**Calculated Fermi velocity and density of states near the Fermi level of crystals that contain germanium**

We calculate the Fermi velocity and density of states near the Fermi level of 8 crystals that contain germanium with rSCAN, using GPAW, and collect the results in the table below. The crystal structures stem from an earlier relaxation with PBEsol. We take the mean atomic mass directly from the formula, not from the calculations.

```
crystal,structure,mean atomic mass (u),mean Fermi velocity (×10⁵ m/s),DOS within 0.2 eV of the Fermi level (states/eV per atom)
Ge2Sn,I4/mmm,88,12.68,0.5
NiPdSiGe,P4mm,66,6.93,0.3
NiIrSiGe,P4mm,88,5.17,0.4
WGe2,I4/mmm,110,4.73,0.2
MoGe2,I4/mmm,80,4.16,0.2
ScNbGe2,Amm2,71,3.92,0.5
CoGe,R-3m,66,3.78,0.7
BaGe,Cmcm,105,3.44,0.3
```

For these crystals, knowing the density of states near the Fermi level tells us little about the Fermi velocity. The Fermi velocity spans from 3.44 ×10⁵ m/s for BaGe to 12.68 ×10⁵ m/s for Ge2Sn.